Below are the Young's modulus, Poisson's ratio and Debye temperature of 7 crystals of space group Immm. All values were calculated with PBEsol in the unnamed code.

```
crystal      Young's modulus (GPa)  Poisson's ratio  elastic Debye temperature (K)
Ge3Se2S                      121.0             0.20                            364
Mn3Fe6Si2Ge                  208.6             0.36                            467
VAu2                         134.0             0.37                            237
Pb3Se2S                       78.1             0.27                            213
IrW3O8                       273.3             0.34                            459
Ta2VC3                       542.1             0.23                            649
Sn3Se2S                       80.5             0.27                            261
```

Among these crystals, the Poisson's ratio is highest for VAu2 (0.37) and lowest for Ge3Se2S (0.20). In this table, the Poisson's ratio and the Debye temperature show no clear relation. Grouping the crystals shows that the 3 which contain sulfur reach a mean Poisson's ratio of 0.25, against 0.33 for the others.